Results for films that contain aluminium: electron affinity and ionisation energy

Here we turn to 7 films that contain aluminium. Their electron affinity and ionisation energy, as listed in the table, come from calculations with PBE performed in Quantum ESPRESSO 7.5.

```
crystal          crystal structure    film  electron affinity (eV)  ionisation energy (eV)
AlNO4(100)                     I-4   9.2 Å                     4.6                    7.33
Al2GaP3(11-20)                P3m1   7.8 Å                     4.3                    5.65
Al4GaP5(100)                   I-4  17.4 Å                     4.6                    5.58
AlAs(11-20)               wurtzite   6.1 Å                     4.4                    5.45
AlGaInN3(11-20)               P3m1   4.9 Å                     4.4                    5.11
AlGaSbP(11-20)                 R3m   8.3 Å                     4.0                    5.02
ScAlGaN3(11-20)               P3m1   9.2 Å                     3.3                    4.38
```

Where the ionisation energy is higher, the electron affinity is usually larger too. A comparison of Al2GaP3(11-20) with AlAs(11-20) runs the other way. With 5.65 eV against 5.45 eV, the ionisation energy of Al2GaP3(11-20) is higher, while its electron affinity, 4.3 eV against 4.4 eV, is smaller.